# Calculated shear modulus, density and elastic constant C13 for crystals of space group P-3m1

Calculations with rigid-ion Morse in LAMMPS provide the shear modulus, density and elastic constant C13 of the 7 crystals of space group P-3m1 compiled below.

<table>
<tr><th>crystal</th><th>shear modulus (GPa)</th><th>density (g/cm³)</th><th>C13 (GPa)</th></tr>
<tr><td>Mg2GeO4</td><td>47.98</td><td>3.854</td><td>62</td></tr>
<tr><td>TiSiO4</td><td>35.34</td><td>1.937</td><td>75</td></tr>
<tr><td>Mn2NiO3</td><td>86.41</td><td>5.812</td><td>88</td></tr>
<tr><td>Sr3Ti2SnO9</td><td>93.83</td><td>5.497</td><td>90</td></tr>
<tr><td>Ba2SrSn3O9</td><td>91.87</td><td>6.893</td><td>91</td></tr>
<tr><td>BaSr2ZrTi2O9</td><td>90.79</td><td>5.473</td><td>99</td></tr>
<tr><td>Ba3Zr2SnO9</td><td>98.56</td><td>6.533</td><td>112</td></tr>
</table>

Crystals with a higher density tend to have a higher shear modulus. Comparing Mn2NiO3 with Sr3Ti2SnO9 gives a counterexample. The density of Mn2NiO3 (5.812 g/cm³) exceeds that of Sr3Ti2SnO9 (5.497 g/cm³), while the shear modulus of Mn2NiO3 (86.41 GPa) is lower than that of Sr3Ti2SnO9 (93.83 GPa). For the 3 crystals that contain tin, the density averages 6.308 g/cm³. The other crystals average 4.269 g/cm³.

Not all of these crystals are necessarily accessible. Calculations of this kind do not decide the question, and some crystals exist only on paper.